## Young's modulus and minimum optical phonon frequency across crystals of three elements

Below you'll find 15 crystals of three elements with their Young's modulus and minimum optical phonon frequency. These are calculated values. The method was PET-OMat-S, run in UPET. Mean atomic mass needs no calculation here. The formula alone gives it.

```
crystal	mean atomic mass (u)	Young's modulus (GPa)	min. optical phonon at Γ (cm⁻¹)
NiCu9Pt2 (Cmmm)	85.06	151	62
Ca2NiH4 (Cmmm)	20.41	67	-276
ScVGe2 (Pmn2_1)	60.29	158	107
NiIrGe (Pmn2_1)	107.85	139	63
AlPtMo6 (Pm-3)	99.72	233	103
LiFeF4 (Cmmm)	23.13	53	33
CoCu5Ag2 (P3m1)	74.05	111	36
SiSnC (Cm)	52.94	140	87
CoIr2Ru3 (C2/m)	124.43	452	105
Fe2NiPd (Pmm2)	69.20	156	108
Fe3CoPt3 (Cm)	115.96	161	78
Sc5In2N7 (I-4m2)	39.46	123	65
NbWMo2 (Imm2)	117.16	260	149
YZnIn (Imma)	89.70	81	36
YPdBi (half-Heusler)	134.77	99	121
```

The highest Young's modulus belongs to CoIr2Ru3, with 452 GPa. The lowest belongs to LiFeF4, with 53 GPa. Crystals with a higher Young's modulus mostly have a higher minimum optical phonon frequency as well. It is a tendency, not a strict rule. Compare Fe3CoPt3 with YPdBi. Fe3CoPt3 has the higher Young's modulus of the two, 161 GPa against 99 GPa. Its minimum optical phonon frequency is still lower, 78 cm⁻¹ against 121 cm⁻¹. AlPtMo6 and Fe2NiPd also go against the tendency. With 233 GPa against 156 GPa, AlPtMo6 has the higher Young's modulus. Its minimum optical phonon frequency of 103 cm⁻¹ is still lower than the 108 cm⁻¹ of Fe2NiPd. Split the table by whether the crystals contain cobalt. The 3 that do average 241 GPa in Young's modulus, the others 138 GPa. The phonon frequencies are listed in the table. Imaginary frequencies appear there with a negative sign. A structure with such a frequency is not stable in this form.